### Calculated density of states near the Fermi level and Fermi velocity for crystals of space group I4/mmm

The density of states near the Fermi level and Fermi velocity in this table come from PBEsol calculations in Elk and cover 12 crystals of space group I4/mmm.

```
crystal  DOS within 0.2 eV of the Fermi level (states/eV per atom)  mean Fermi velocity (×10⁵ m/s)
TaAl3                                                         0.15                           3.456
NbGa3                                                         0.16                           3.502
Al3Ag                                                         0.33                          13.326
ScAg2                                                         0.39                           5.194
Sn                                                            0.54                          15.297
WMo2                                                          0.56                           7.260
Ti2Pd                                                         0.62                           4.257
Al3W                                                          0.66                           3.936
Al3Mo                                                         0.76                           3.117
Nb2Mo                                                         0.81                           5.851
La                                                            1.93                           4.091
Pa                                                            2.43                           4.650
```

The highest density of states near the Fermi level in the table belongs to Pa (2.43 states/eV per atom), the lowest to TaAl3 (0.15 states/eV per atom). I looked for a link between Fermi velocity and density of states near the Fermi level here and did not find a clear one.